Films that contain hafnium: work function and surface energy

The table lists work function and surface energy for 9 films that contain hafnium. I calculated all values with PBE in GPAW 26.7.0.

| crystal | crystal structure | film | work function (eV) | surface energy (J/m²) |
|---|---|---|---|---|
| HfCdAu2Sn2(11-20) | R3m | 6.9 Å | 4.369 | 0.930 |
| HfTaO4(11-20) | R-3m | 5.3 Å | 3.111 | 1.279 |
| HfSi(10-10) | NiAs type | 13.0 Å | 4.480 | 1.343 |
| HfAl(11-20) | WC type | 7.7 Å | 3.202 | 1.424 |
| Zr2HfCN2(010) | Immm | 9.2 Å | 2.486 | 1.482 |
| HfTiCN(110) | P4/mmm | 6.7 Å | 3.046 | 1.495 |
| HfTi2(100) | C2/m | 15.9 Å | 3.436 | 2.059 |
| HfPtSi2(010) | Pmc2_1 | 20.4 Å | 3.460 | 2.413 |
| Zr4Hf2C3N3(100) | C2/m | 14.7 Å | 3.183 | 3.058 |

Of all entries, Zr4Hf2C3N3(100) has the highest surface energy (3.058 J/m²) and HfCdAu2Sn2(11-20) the lowest (0.930 J/m²). I find no clear relation between the surface energy and the work function in this table.